Density of states near the Fermi level, change in volume per atom and substitution energy across barium-doped crystals

So what we're looking at is density of states near the Fermi level, change in volume per atom and substitution energy for 11 barium-doped crystals, all calculated with r2SCAN in VASP 6.6.1.

| crystal | crystal structure | defect | DOS within 0.4 eV of the Fermi level (states/eV per atom) | change in volume (%) | substitution energy (eV) |
|---|---|---|---|---|---|
| SrPd5 | P6/mmm | Ba-doped, cell of 36 atoms | 0.812 | 0.66 | 0.13 |
| SrCd | CsCl type | Ba-doped, cell of 32 atoms | 0.710 | 0.89 | 0.03 |
| SrPt2 | cubic Laves | Ba-doped, cell of 24 atoms | 0.521 | 0.84 | 0.29 |
| LaRu2P2 | I4/mmm | Ba-doped, cell of 25 atoms | 0.471 | 2.45 | 0.92 |
| LaVGe3 | P6_3/mmc | Ba-doped, cell of 30 atoms | 0.432 | 1.25 | 1.20 |
| SrPd2As2 | I4/mmm | Ba-doped, cell of 25 atoms | 0.424 | 1.35 | 0.11 |
| SrAg2Si2 | I4/mmm | Ba-doped, cell of 25 atoms | 0.302 | 1.54 | 0.28 |
| LaIrSi3 | I4mm | Ba-doped, cell of 25 atoms | 0.289 | 1.35 | 1.64 |
| CaPtSi3 | I4mm | Ba-doped, cell of 25 atoms | 0.277 | 2.52 | 0.38 |
| LaAl6 | P4/nbm | Ba-doped, cell of 28 atoms | 0.273 | 2.11 | 1.50 |
| CsRbSb2O6 | Fm-3m | Ba-doped, cell of 40 atoms | 0.031 | 1.35 | -5.06 |

Among these crystals, Ba-doped CaPtSi3 has the largest change in volume per atom, 2.52 %, while Ba-doped SrPd5 has the smallest, 0.66 %. Now compare change in volume per atom with density of states near the Fermi level: crystals with a larger change in volume per atom mostly have a lower density of states near the Fermi level. If you compare Ba-doped LaRu2P2 with Ba-doped LaIrSi3, it goes against the trend. Ba-doped LaRu2P2 has the larger change in volume per atom (2.45 % against 1.35 %), and still its density of states near the Fermi level (0.471 states/eV per atom) is higher than that of Ba-doped LaIrSi3 (0.289 states/eV per atom). We can write down one more exception with Ba-doped SrAg2Si2 and Ba-doped CsRbSb2O6. The change in volume per atom is larger for Ba-doped SrAg2Si2, 1.54 % compared with 1.35 % for Ba-doped CsRbSb2O6. For density of states near the Fermi level, though, the value of Ba-doped SrAg2Si2, 0.302 states/eV per atom, is higher than the value of Ba-doped CsRbSb2O6, 0.031 states/eV per atom. For the change in volume per atom, the 5 crystals that contain strontium give a mean of 1.06 %, and all the others a mean of 1.84 %. The energies below are for neutral defects, with atoms exchanged with the pure elements.